We ran PBE+D3(BJ) calculations in VASP 6.6.1 for 9 crystals of space group R3m and report their density, minimum direct gap and volume per atom in the following table.

| crystal | density (g/cm³) | minimum direct gap (eV) | volume per atom (Å³) |
|---|---|---|---|
| ZnCdSe2 | 5.445 | 0.69 | 25.60 |
| InAs3Se3S3 | 5.162 | 0.22 | 21.64 |
| RbLiBr2O8 | 2.328 | 2.45 | 22.60 |
| CdHgS2 | 6.120 | 0.19 | 25.58 |
| GePbAsP | 5.567 | 0.39 | 28.76 |
| LiPO3 | 1.864 | 3.34 | 15.31 |
| Zn2TeSe | 5.513 | 0.57 | 25.40 |
| InBiSe3 | 6.995 | 0.77 | 26.62 |
| Mg2SeS | 2.767 | 2.79 | 23.96 |

The volume per atom and the density broadly follow each other in this table: where one is larger, the other is mostly higher. Against the tendency, the density of ZnCdSe2 is lower than that of CdHgS2 (5.445 g/cm³ against 6.120 g/cm³), even though ZnCdSe2 has the larger volume per atom (25.60 Å³ against 25.58 Å³). Keep in mind the relation used throughout: density equals the mean atomic mass divided by the volume per atom, and with u and Å³ as units, a factor of 1.6605 gives g/cm³. The largest volume per atom belongs to GePbAsP, at 28.76 Å³. The smallest belongs to LiPO3, at 15.31 Å³.